## Crystals of four elements, calculated Fermi velocity and density of states near the Fermi level

We ran PBE calculations in FLEUR MaX-R8.1 for 17 crystals of four elements. The table shows the resulting Fermi velocity and density of states near the Fermi level. We did not relax the structures again here. They had already been relaxed with PBEsol. The mean atomic mass is not a calculated result. It follows from the formula.

```json
[
  {"crystal": "CoIrRuW (Pmmm)", "mean atomic mass (u)": 134.02, "mean Fermi velocity (×10⁵ m/s)": 4.743, "DOS within 0.2 eV of the Fermi level (states/eV per atom)": 0.517},
  {"crystal": "TaCoRuMo (Pmmm)", "mean atomic mass (u)": 109.23, "mean Fermi velocity (×10⁵ m/s)": 4.502, "DOS within 0.2 eV of the Fermi level (states/eV per atom)": 1.030},
  {"crystal": "WMoSiB (P3m1)", "mean atomic mass (u)": 79.67, "mean Fermi velocity (×10⁵ m/s)": 3.606, "DOS within 0.2 eV of the Fermi level (states/eV per atom)": 0.670},
  {"crystal": "TiNiWMo (F-43m)", "mean atomic mass (u)": 96.59, "mean Fermi velocity (×10⁵ m/s)": 2.754, "DOS within 0.2 eV of the Fermi level (states/eV per atom)": 1.251},
  {"crystal": "LiInPtPb (F-43m)", "mean atomic mass (u)": 131.01, "mean Fermi velocity (×10⁵ m/s)": 8.584, "DOS within 0.2 eV of the Fermi level (states/eV per atom)": 0.326},
  {"crystal": "NbAlCN (P3m1)", "mean atomic mass (u)": 36.48, "mean Fermi velocity (×10⁵ m/s)": 2.276, "DOS within 0.2 eV of the Fermi level (states/eV per atom)": 0.637},
  {"crystal": "AuBiTeSe (R3m)", "mean atomic mass (u)": 153.13, "mean Fermi velocity (×10⁵ m/s)": 7.558, "DOS within 0.2 eV of the Fermi level (states/eV per atom)": 0.310},
  {"crystal": "ZrTaZnPt (P4mm)", "mean atomic mass (u)": 133.16, "mean Fermi velocity (×10⁵ m/s)": 3.827, "DOS within 0.2 eV of the Fermi level (states/eV per atom)": 0.910},
  {"crystal": "AlCoNiRu (F-43m)", "mean atomic mass (u)": 61.42, "mean Fermi velocity (×10⁵ m/s)": 1.974, "DOS within 0.2 eV of the Fermi level (states/eV per atom)": 0.954},
  {"crystal": "MgZrRuSn (F-43m)", "mean atomic mass (u)": 83.83, "mean Fermi velocity (×10⁵ m/s)": 3.358, "DOS within 0.2 eV of the Fermi level (states/eV per atom)": 0.444},
  {"crystal": "AuBiSeS (R3m)", "mean atomic mass (u)": 129.25, "mean Fermi velocity (×10⁵ m/s)": 5.806, "DOS within 0.2 eV of the Fermi level (states/eV per atom)": 0.196},
  {"crystal": "TaRuWMo (F-43m)", "mean atomic mass (u)": 140.45, "mean Fermi velocity (×10⁵ m/s)": 4.009, "DOS within 0.2 eV of the Fermi level (states/eV per atom)": 0.758},
  {"crystal": "TiVMnNi (P4mm)", "mean atomic mass (u)": 53.11, "mean Fermi velocity (×10⁵ m/s)": 2.211, "DOS within 0.2 eV of the Fermi level (states/eV per atom)": 1.256},
  {"crystal": "VWCN (P3m1)", "mean atomic mass (u)": 65.20, "mean Fermi velocity (×10⁵ m/s)": 2.758, "DOS within 0.2 eV of the Fermi level (states/eV per atom)": 0.203},
  {"crystal": "CrAgTeSe (R3m)", "mean atomic mass (u)": 91.61, "mean Fermi velocity (×10⁵ m/s)": 3.664, "DOS within 0.2 eV of the Fermi level (states/eV per atom)": 0.437},
  {"crystal": "InCuSO (R3m)", "mean atomic mass (u)": 56.61, "mean Fermi velocity (×10⁵ m/s)": 3.426, "DOS within 0.2 eV of the Fermi level (states/eV per atom)": 0.246},
  {"crystal": "MnFeNiPd (P4mm)", "mean atomic mass (u)": 68.97, "mean Fermi velocity (×10⁵ m/s)": 3.651, "DOS within 0.2 eV of the Fermi level (states/eV per atom)": 0.680}
]
```

- A higher mean atomic mass mostly goes with a higher Fermi velocity here.
- An example against the trend: TiNiWMo has a mean atomic mass of 96.59 u, MnFeNiPd one of 68.97 u. The Fermi velocity of TiNiWMo is 2.754 ×10⁵ m/s, which is lower than 3.651 ×10⁵ m/s for MnFeNiPd.
- The comparison of TaRuWMo with LiInPtPb gives one more exception. Here TaRuWMo has the higher mean atomic mass of the two, at 140.45 u compared with 131.01 u. But TaRuWMo has a lower Fermi velocity, at 4.009 ×10⁵ m/s compared with 8.584 ×10⁵ m/s for LiInPtPb.
- The highest Fermi velocity in the table belongs to LiInPtPb, at 8.584 ×10⁵ m/s. The lowest belongs to AlCoNiRu, at 1.974 ×10⁵ m/s.
- 3 crystals in the table contain selenium. Their mean Fermi velocity is 5.676 ×10⁵ m/s, compared with 3.691 ×10⁵ m/s for the remaining ones.
- The mean atomic mass of LiInPtPb (131.01 u) is close to that of AuBiSeS (129.25 u). The Fermi velocity, however, is 8.584 ×10⁵ m/s for LiInPtPb and 5.806 ×10⁵ m/s for AuBiSeS.